## Crystals with the hcp structure: lattice parameter c, longitudinal speed of sound, minimum optical phonon frequency and Poisson's ratio

Listed below are 7 crystals with the hcp structure together with their lattice parameter c, longitudinal speed of sound, minimum optical phonon frequency and Poisson's ratio. All values were obtained from SevenNet-0 calculations performed in SevenNet.

```
crystal,c (Å),longitudinal speed of sound (km/s),min. optical phonon at Γ (cm⁻¹),Poisson's ratio
Ti,4.698,4.925,58,0.4564
Al,4.693,6.257,123,0.3693
Pt,4.576,3.892,56,0.4150
Pd,4.563,4.398,77,0.3768
Ni,4.064,6.044,141,0.3250
Co,4.014,4.252,134,0.1694
Fe,3.891,5.410,141,0.3216
```

The Poisson's ratio and the minimum optical phonon frequency broadly move in opposite directions: where the Poisson's ratio is higher, the minimum optical phonon frequency is usually lower. The tendency does not hold for Ni and Co. Although the Poisson's ratio of Ni is higher (0.3250 compared with 0.1694), its minimum optical phonon frequency, 141 cm⁻¹, is higher than that of Co, 134 cm⁻¹.